For 16 boron-doped crystals that contain silicon, the maximum gap near the Fermi level, distance to the site's neighbours and change in volume per atom were calculated with PBEsol, using GPAW, and the results are collected in the following table.

```
crystal    crystal structure                                                               defect  max. gap near the Fermi level (eV)  mean distance to neighbours (Å)  change in volume (%)
SiGe5                 C222_1                                            B-doped, cell of 24 atoms                               0.253                             2.13                  −3.6
Si3Ge7                   R3m                                            B-doped, cell of 30 atoms                               0.312                             2.14                  −2.9
SiC                   P6_3mc                                            B-doped, cell of 48 atoms                               1.236                             1.95                   0.9
Si5GeN8                   Pm                                            B-doped, cell of 28 atoms                               3.884                             1.60                  −2.5
Si3Ge2                  Imm2                                            B-doped, cell of 30 atoms                               0.231                             2.08                  −3.1
Cs2SiF6                Fm-3m                                            B-doped, cell of 36 atoms                               6.663                             1.61                  −1.1
Zn2SiGeP4                I-4                                            B-doped, cell of 32 atoms                               0.977                             2.02                  −2.8
Si3GeC4                 P3m1                                            B-doped, cell of 32 atoms                               1.496                             1.96                   1.4
Si3Ge5                    Cm                                            B-doped, cell of 32 atoms                               0.360                             2.13                  −2.7
ZrSiC2                   R3m  B-doped, +3.6% biaxial strain in the (0001) plane, cell of 28 atoms                               0.822                             1.97                   0.8
Si2Ge                     Cm                                            B-doped, cell of 24 atoms                               0.274                             2.10                  −3.7
Si5Ge                   Pmma                                            B-doped, cell of 48 atoms                               0.312                             2.09                  −1.9
Si7Ge                     Cm                                            B-doped, cell of 32 atoms                               0.385                             2.05                  −3.0
Si                  P6_3/mmc                                            B-doped, cell of 36 atoms                               0.236                             2.06                  −2.6
Si5Ge7                  P3m1                                            B-doped, cell of 36 atoms                               0.366                             2.09                  −2.5
SiGe3                  P-4m2                                            B-doped, cell of 32 atoms                               0.243                             2.13                  −2.7
```

The maximum gap near the Fermi level is largest for B-doped Cs2SiF6, at 6.663 eV, and smallest for B-doped Si3Ge2, at 0.231 eV. As the distance to the site's neighbours increases, the maximum gap near the Fermi level mostly decreases. B-doped Si3Ge5 and B-doped Si form an exception: with distance to the site's neighbours values of 2.13 Å and 2.06 Å, the maximum gap near the Fermi level of B-doped Si3Ge5 (0.360 eV) is larger than that of B-doped Si (0.236 eV). The distance to the site's neighbours of B-doped Si5GeN8, 1.60 Å, lies close to that of B-doped Cs2SiF6, 1.61 Å. The maximum gap near the Fermi level, however, is 3.884 eV for B-doped Si5GeN8 and 6.663 eV for B-doped Cs2SiF6.